### Single layers: calculated density of states near the Fermi level, energy above the bulk and mean nearest-neighbour distance

This memo reports the density of states near the Fermi level, energy above the bulk and mean nearest-neighbour distance of 7 single layers. All values were calculated with PBE+D3(BJ) using VASP.

```
crystal    DOS within 0.2 eV of the Fermi level (states/eV per atom)  energy above the bulk (J/m²)  mean nearest-neighbour distance (Å)
Nb2PdS3O3                                                       0.13                         0.428                                2.167
VFeTe2S2                                                        0.46                         0.698                                2.393
CuTe                                                            0.32                         0.568                                2.591
HfSnSe2S2                                                       0.17                         0.364                                2.611
IrTe2                                                           0.84                         1.112                                2.662
HfSnTeSe3                                                       0.19                         0.371                                2.719
PdBi2                                                           0.41                         1.061                                2.962
```

As a rule, though not without exceptions, the crystals with the higher energy above the bulk are also those with the higher density of states near the Fermi level. One exception is Nb2PdS3O3, compared with HfSnSe2S2. Although the energy above the bulk of Nb2PdS3O3 is higher (0.428 J/m² against 0.364 J/m²), its density of states near the Fermi level (0.13 states/eV per atom) is lower than that of HfSnSe2S2 (0.17 states/eV per atom). For the 4 crystals in the table that contain tellurium, the mean density of states near the Fermi level amounts to 0.45 states/eV per atom. The remaining crystals average 0.24 states/eV per atom. The density of states near the Fermi level ranges from 0.13 states/eV per atom for Nb2PdS3O3 to 0.84 states/eV per atom for IrTe2.